We calculated the lattice parameter c, volume per atom and density of 9 crystals of space group Cmc2_1 that contain sulfur with Stillinger-Weber as implemented in LAMMPS, and the values are collected in the table.

\begin{tabular}{lrrr}
\hline
crystal & c (Å) & volume per atom (Å³) & density (g/cm³) \\
\hline
Cd3TeS2 & 6.96 & 27.6 & 5.31 \\
Cd3Se2S & 6.90 & 26.7 & 5.47 \\
CdHg2SeS2 & 6.85 & 26.0 & 7.00 \\
Cd3SeS2 & 6.82 & 25.8 & 5.16 \\
CdHg2S3 & 6.76 & 25.0 & 6.74 \\
Cd2HgS3 & 6.75 & 24.9 & 5.79 \\
ZnCd2S3 & 6.59 & 23.0 & 4.64 \\
Zn3Se2S & 6.45 & 21.9 & 4.88 \\
Zn2CdS3 & 6.43 & 21.4 & 4.40 \\
\hline
\end{tabular}

The largest lattice parameter c in the set belonged to Cd3TeS2, at 6.96 Å, while Zn2CdS3 had the smallest lattice parameter c, at 6.43 Å. When ranked by lattice parameter c and by volume per atom, the crystals appeared in identical order. A mean lattice parameter c of 6.49 Å was found for the 3 crystals that contain zinc, against 6.84 Å for the others.